### A table of mean nearest-neighbour distance and density for crystals of two elements

I ran MACE-MPA-0 calculations in MACE for 13 crystals of two elements, and the table below gives the mean nearest-neighbour distance and density that came out of them. I included the mean atomic mass, though it comes from the formula alone and not from the calculations.

```
crystal  structure  mean nearest-neighbour distance (Å)  density (g/cm³)  mean atomic mass (u)
LaMg     CsCl type                               3.4335            4.349                 81.61
LiPt8       I4/mmm                               2.7226           19.082                174.18
Re2W        I4/mmm                               2.6899           20.153                185.42
PtRu5         Pmmn                               2.6444           13.781                116.74
CoTe     NiAs type                               2.6248            8.758                 93.27
SiSn        P6_3mc                               2.6064            4.459                 73.40
LiCu     CsCl type                               2.5585            4.539                 35.24
NbP        WC type                               2.5182            6.638                 61.94
CoNi3         Cmmm                               2.4855            8.910                 58.75
Co4Ni         C2/m                               2.4768            8.943                 58.89
CaF2      fluorite                               2.3958            3.062                 26.02
SiGe          C2/m                               2.3914            3.847                 50.36
ZnS2          Pa-3                               2.2485            3.912                 43.17
```

The mean atomic mass and the density broadly go together here, so that a higher mean atomic mass usually comes with a higher density. An example that does not follow the pattern is LaMg, whose mean atomic mass of 81.61 u exceeds the 58.75 u of CoNi3, while the density of LaMg (4.349 g/cm³) is lower than that of CoNi3 (8.910 g/cm³).

Although the atoms of LaMg are heavier than those of CoNi3, LaMg is less dense. The reason is the volume per atom: 31.2 Å³ for LaMg against 10.9 Å³ for CoNi3. Density is mean atomic mass over volume per atom, so the extra room more than makes up for the heavier atoms. The highest density belongs to Re2W and the lowest density belongs to CaF2, with values of 20.153 g/cm³ and 3.062 g/cm³.